Below are calculated elastic constant C44, shear modulus and formation energy for 6 crystals that contain germanium. The values come from PET-MAD-S 1.6 calculations run in UPET 0.3.1.

```
crystal,C44 (GPa),shear modulus (GPa),formation energy (eV/atom)
Zr4HgGeC2 (P-6m2),53,65.52,-0.84
Si4Ge7Sn (P3m1),35,41.39,0.07
Ge3Sn3N8 (R-3m),108,119.24,0.04
Ge4C (I-4m2),67,58.59,0.41
RuGe2 (I4/mcm),68,63.08,-0.09
Ge7Sn (P3m1),29,32.87,0.04
```

Of all entries, the elastic constant C44 is highest for Ge3Sn3N8, at 108 GPa, and lowest for Ge7Sn, at 29 GPa. A higher elastic constant C44 mostly goes with a higher shear modulus. The trend does not hold for Ge4C compared with Zr4HgGeC2. With an elastic constant C44 of 67 GPa against 53 GPa, Ge4C still has the lower shear modulus, 58.59 GPa against 65.52 GPa.